The mean nearest-neighbour distance and formation energy shown here were obtained from PET-OMat-S calculations in UPET for 17 crystals that contain yttrium.

<table>
<tr><th>crystal</th><th>mean nearest-neighbour distance (Å)</th><th>formation energy (eV/atom)</th></tr>
<tr><td>Y2Fe17C3 (R-3m)</td><td>2.057</td><td>-0.10</td></tr>
<tr><td>YNi2GeB2 (I4/mmm)</td><td>2.175</td><td>-0.15</td></tr>
<tr><td>Y2MnCoPb2 (P-4m2)</td><td>2.890</td><td>-0.21</td></tr>
<tr><td>YAl8Cu4 (I4/mmm)</td><td>2.635</td><td>-0.32</td></tr>
<tr><td>YZn2 (cubic Laves)</td><td>2.894</td><td>-0.36</td></tr>
<tr><td>YAg2P2 (I4/mmm)</td><td>2.637</td><td>-0.43</td></tr>
<tr><td>YGaP2 (P3m1)</td><td>2.479</td><td>-0.62</td></tr>
<tr><td>YGa3N4 (P3m1)</td><td>2.004</td><td>-0.64</td></tr>
<tr><td>Y2AlGa3N6 (P3m1)</td><td>2.202</td><td>-0.68</td></tr>
<tr><td>YAgTe2 (P-42_1m)</td><td>2.936</td><td>-0.94</td></tr>
<tr><td>YPd2Si2 (I4/mmm)</td><td>2.547</td><td>-0.95</td></tr>
<tr><td>YInPt (P-62m)</td><td>2.893</td><td>-1.02</td></tr>
<tr><td>YAl10InN12 (P-1)</td><td>2.002</td><td>-1.06</td></tr>
<tr><td>YSc8Ga2BiN12 (C2/m)</td><td>2.232</td><td>-1.28</td></tr>
<tr><td>YSc2InN4 (P2/m)</td><td>2.296</td><td>-1.33</td></tr>
<tr><td>YTlSe2 (R-3m)</td><td>3.003</td><td>-1.41</td></tr>
<tr><td>Y3Sc4N7 (Cm)</td><td>2.279</td><td>-1.83</td></tr>
</table>

Across the table, the formation energy did not follow the mean nearest-neighbour distance in any clear way.